# A table of calculated volume per atom, c/a ratio, shortest interatomic distance and density for crystals with the rutile structure

We calculated the volume per atom, c/a ratio, shortest interatomic distance and density of 13 crystals with the rutile structure with PBEsol, using the unnamed code, and collected the results in the table below.

| crystal | volume per atom (Å³) | c/a | shortest distance (Å) | density (g/cm³) |
|---|---|---|---|---|
| HfO2 | 12.48 | 0.67 | 2.084 | 9.34 |
| SnS2 | 23.26 | 0.62 | 2.518 | 4.35 |
| WO2 | 10.93 | 0.54 | 1.964 | 10.93 |
| PbO2 | 14.20 | 0.68 | 2.174 | 9.32 |
| SnSe2 | 27.40 | 0.62 | 2.666 | 5.59 |
| MgH2 | 10.04 | 0.67 | 1.928 | 1.45 |
| CrCl2 | 21.25 | 0.59 | 2.394 | 3.20 |
| IrO2 | 10.52 | 0.70 | 1.953 | 11.81 |
| SnO2 | 12.18 | 0.67 | 2.066 | 6.85 |
| WSe2 | 20.88 | 0.54 | 2.476 | 9.06 |
| VO2 | 9.62 | 0.62 | 1.905 | 4.77 |
| HfS2 | 22.09 | 0.61 | 2.491 | 6.08 |
| TiO2 | 10.33 | 0.64 | 1.942 | 4.28 |

- Of the crystals listed, SnSe2 had the largest volume per atom (27.40 Å³) and VO2 the smallest (9.62 Å³).
- The data showed a general tendency for the volume per atom to be larger where the shortest interatomic distance was larger.
- The tendency did not hold for WSe2 compared with CrCl2: with a larger shortest interatomic distance (2.476 Å against 2.394 Å), WSe2 had a smaller volume per atom, 20.88 Å³ against 21.25 Å³.
- In the series SnO2 12.18 Å³, SnS2 23.26 Å³, SnSe2 27.40 Å³, where only one element changed down its group, the volume per atom grew with each step.
- The mean volume per atom was 11.47 Å³ among the 7 crystals that contain oxygen and 20.82 Å³ among the others.